The values in this table are lattice parameter a and density for 9 crystals of space group Fm-3m, calculated in CP2K at the PBE+D4 level.

```
crystal,a (Å),density (g/cm³)
CsK3,11.03,1.240
K3Ba,10.41,1.498
Cs2RbAgF6,9.53,4.393
Cs2KAgF6,9.35,4.284
Cs2NaAgF6,8.99,4.667
K3Sb,8.50,2.586
RbKMg2F6,8.21,3.446
Sr2AlSbO6,7.87,5.723
ZnHg3,7.14,12.155
```

At the top end of the lattice parameter a column sits CsK3 with 11.03 Å. At the bottom end sits ZnHg3 with 7.14 Å. In most cases, a crystal whose density is higher has a lattice parameter a that is smaller. Cs2RbAgF6 goes against this. Its density is higher than that of K3Sb (4.393 g/cm³ against 2.586 g/cm³), yet its lattice parameter a is larger (9.53 Å against 8.50 Å). In Cs2NaAgF6 8.99 Å, Cs2KAgF6 9.35 Å, Cs2RbAgF6 9.53 Å, where only one element moves down its group, the lattice parameter a goes up at each step.